# Calculated mean nearest-neighbour distance, formation energy and density across crystals that contain selenium

Using UPET with PET-OMat-S+D3(BJ), we calculated the mean nearest-neighbour distance, formation energy and density of 11 crystals that contain selenium, and the results are collected in the table. Only the formula is needed for the mean atomic mass, so it is not a result of the calculations.

```
crystal        structure  mean nearest-neighbour distance (Å)  formation energy (eV/atom)  mean atomic mass (u)  density (g/cm³)
BiSbSe3             Pnma                               2.7445                      -0.327                   114              7.0
SnSeS                 Cm                               2.6325                      -0.455                    77              5.2
Cd5PbTeSe3S2          Cm                               2.6246                      -0.491                   100              5.5
Sn3SeS5               Cm                               2.5917                      -0.514                    66              4.7
Al7GaTe4Se4          R3m                               2.5394                      -0.430                    68              4.1
Ga8Te2Se3S3         P3m1                               2.4575                      -0.514                    72              4.8
Cu2ZnSnSe4           I-4                               2.4279                      -0.340                    78              5.7
ZnCdSeS       I2_12_12_1                               2.4267                      -0.674                    72              5.0
Ga4SeS3             P3m1                               2.3787                      -0.673                    57              4.2
Ga2Cu2SeS3            C2                               2.2945                      -0.585                    55              4.8
SeS5                  C2                               2.1013                      -0.080                    40              2.8
```

Across the table, mean nearest-neighbour distance mostly increases along with mean atomic mass, so a higher mean atomic mass tends to mean a larger mean nearest-neighbour distance. Cu2ZnSnSe4 and Sn3SeS5 run against this tendency: Cu2ZnSnSe4 has the higher mean atomic mass of the two (78 u against 66 u), yet its mean nearest-neighbour distance is smaller (2.4279 Å against 2.5917 Å). Values of mean nearest-neighbour distance range from 2.1013 Å for SeS5 up to 2.7445 Å for BiSbSe3.